# Computed distance to the site's neighbours, maximum atomic spin moment and density of states near the Fermi level for iron-doped crystals that contain oxygen

Listed below are the distance to the site's neighbours, maximum atomic spin moment and density of states near the Fermi level of 7 iron-doped crystals that contain oxygen, as calculated in VASP 6.6.1 with PBEsol.

```json
[
  {"crystal": "CoPtO2", "crystal structure": "R-3m", "defect": "Fe-doped, cell of 28 atoms", "mean distance to neighbours (Å)": 1.894, "max. spin moment of an atom (μB)": 0.75, "DOS within 0.4 eV of the Fermi level (states/eV per atom)": 0.35},
  {"crystal": "CoNiO2", "crystal structure": "R-3m", "defect": "Fe-doped, cell of 28 atoms", "mean distance to neighbours (Å)": 1.890, "max. spin moment of an atom (μB)": 1.26, "DOS within 0.4 eV of the Fermi level (states/eV per atom)": 0.70},
  {"crystal": "IrO2", "crystal structure": "Pa-3", "defect": "Fe-doped, cell of 24 atoms", "mean distance to neighbours (Å)": 1.927, "max. spin moment of an atom (μB)": 1.33, "DOS within 0.4 eV of the Fermi level (states/eV per atom)": 0.59},
  {"crystal": "Ru3PbO8", "crystal structure": "C2/m", "defect": "Fe-doped, cell of 24 atoms", "mean distance to neighbours (Å)": 1.903, "max. spin moment of an atom (μB)": 1.49, "DOS within 0.4 eV of the Fermi level (states/eV per atom)": 0.59},
  {"crystal": "V2CO2", "crystal structure": "–", "defect": "Fe-doped, sheet, cell of 20 atoms", "mean distance to neighbours (Å)": 1.894, "max. spin moment of an atom (μB)": 2.65, "DOS within 0.4 eV of the Fermi level (states/eV per atom)": 0.67},
  {"crystal": "TiTeO", "crystal structure": "P3m1", "defect": "Fe-doped, cell of 27 atoms", "mean distance to neighbours (Å)": 2.262, "max. spin moment of an atom (μB)": 2.78, "DOS within 0.4 eV of the Fermi level (states/eV per atom)": 0.51},
  {"crystal": "NiO", "crystal structure": "rock salt", "defect": "Fe-doped, cell of 32 atoms", "mean distance to neighbours (Å)": 2.077, "max. spin moment of an atom (μB)": 3.65, "DOS within 0.4 eV of the Fermi level (states/eV per atom)": 0.92}
]
```

The distance to the site's neighbours and the maximum atomic spin moment tend to increase together: crystals with a larger distance to the site's neighbours mostly show a larger maximum atomic spin moment. The tendency does not hold for Fe-doped IrO2 and Fe-doped V2CO2. The distance to the site's neighbours is 1.927 Å for Fe-doped IrO2 and 1.894 Å for Fe-doped V2CO2, but the maximum atomic spin moment of Fe-doped IrO2, 1.33 μB, is smaller than the 2.65 μB of Fe-doped V2CO2. Fe-doped CoNiO2 and Fe-doped V2CO2 have nearly the same distance to the site's neighbours (1.890 Å and 1.894 Å), yet their maximum atomic spin moment differs clearly (1.26 μB against 2.65 μB). The distance to the site's neighbours ranges from 1.890 Å for Fe-doped CoNiO2 to 2.262 Å for Fe-doped TiTeO.